The table below has 9 point defects in crystals that contain tin in it. The columns are density of states near the Fermi level and substitution energy. None of it is measured. It all comes from r2SCAN runs in VASP 6.6.1.

| crystal | crystal structure | defect | DOS within 0.4 eV of the Fermi level (states/eV per atom) | substitution energy (eV) |
|---|---|---|---|---|
| IrSn2 | fluorite | Sb-doped, cell of 24 atoms | 0.39 | 0.04 |
| Zr5Sn2C3 | R-3m | S-doped, cell of 30 atoms | 0.36 | -0.34 |
| CdCu2SnTe2Se2 | Fmm2 | Ag-doped, cell of 32 atoms | 0.12 | 0.11 |
| PtSn2 | fluorite | Au-doped, cell of 24 atoms | 0.35 | 1.33 |
| Cu3Sn | P6_3/mmc | In-doped, cell of 24 atoms | 0.26 | -0.11 |
| Ge2Sn3 | Cm | Sb-doped, cell of 30 atoms | 0.41 | -0.01 |
| SiGe3Sn2 | P3m1 | Ga-doped, cell of 24 atoms | 0.14 | -0.19 |
| SiSn | Cm | B-doped, cell of 32 atoms | 0.11 | 0.95 |
| Au5Sn | R32 | Na-doped, cell of 24 atoms | 0.26 | -0.88 |

Compare the substitution energy with the density of states near the Fermi level. There's no clear pattern in this table.

All defects here carry no charge. The energies assume atoms are exchanged with the pure elements.